## Density of states near the Fermi level and maximum atomic spin moment of crystals that contain bismuth

GPAW calculations with WC supplied the density of states near the Fermi level and maximum atomic spin moment of the 6 crystals that contain bismuth tabulated below. Structural relaxation preceded these calculations and was done with PBEsol. Mean atomic masses in the table come directly from the formulas, not from the calculations.

```
crystal     structure  mean atomic mass (u)  DOS within 0.2 eV of the Fermi level (states/eV per atom)  max. spin moment of an atom (μB)
ScRuBi2O6          R3                  66.0                                                        0.4                               0.7
LaRuBi2O6          R3                  75.4                                                        0.5                               0.7
InCoNi2Bi        P3m1                 100.0                                                        1.3                               1.4
NaLiFe2Bi2       P4mm                  93.3                                                        0.4                               2.4
VMnBiAs          P3m1                  97.4                                                        0.6                               2.8
BaMn2Bi2       I4/mmm                 133.0                                                        0.9                               3.5
```

In most cases, a crystal whose mean atomic mass is higher also has a larger maximum atomic spin moment. Compared with NaLiFe2Bi2, InCoNi2Bi has a higher mean atomic mass, 100.0 u against 93.3 u. Even so, its maximum atomic spin moment of 1.4 μB is smaller than that of NaLiFe2Bi2, 2.4 μB.